## Results for germanium-doped crystals that contain indium: distance to the site's neighbours, change in volume per atom and density of states near the Fermi level

This table collects calculated distance to the site's neighbours, change in volume per atom and density of states near the Fermi level for 13 germanium-doped crystals that contain indium. The calculations used r2SCAN and were carried out in the unnamed plane-wave code.

| crystal | crystal structure | defect | mean distance to neighbours (Å) | change in volume (%) | DOS within 0.4 eV of the Fermi level (states/eV per atom) |
|---|---|---|---|---|---|
| In8As5N3 | I-4m2 | Ge-doped, cell of 32 atoms | 2.616 | 0.04 | 0.18 |
| InTe | rock salt | Ge-doped, cell of 32 atoms | 3.047 | −0.65 | 0.42 |
| Zr2InC | P6_3/mmc | Ge-doped, cell of 32 atoms | 3.229 | −1.24 | 0.29 |
| InPt7 | Fm-3m | Ge-doped, cell of 32 atoms | 2.780 | −0.71 | 0.98 |
| LiIn3 | Cu3Au type | Ge-doped, cell of 32 atoms | 3.121 | −1.08 | 0.35 |
| Ca2In8Ag | P4/mmm | Ge-doped, cell of 44 atoms | 3.279 | −0.54 | 0.41 |
| Ga3In5Ir4 | P-43m | Ge-doped, cell of 24 atoms | 2.603 | −0.03 | 0.44 |
| In2Pt | antifluorite | Ge-doped, cell of 24 atoms | 2.651 | −1.12 | 0.40 |
| Sc3InN | Pm-3m | Ge-doped, cell of 35 atoms | 3.108 | −1.07 | 0.47 |
| ScInPdPt | F-43m | Ge-doped, cell of 32 atoms | 2.739 | −0.95 | 0.45 |
| Nb3In | Pm-3n | Ge-doped, cell of 32 atoms | 2.869 | −1.00 | 1.19 |
| GaInSbAs | R3m | Ge-doped, cell of 28 atoms | 2.540 | −1.99 | 0.13 |
| AlGaInBSb4 | Cm | Ge-doped, cell of 32 atoms | 2.726 | 0.50 | 0.12 |

In this set, the density of states near the Fermi level does not follow the distance to the site's neighbours in any clear way.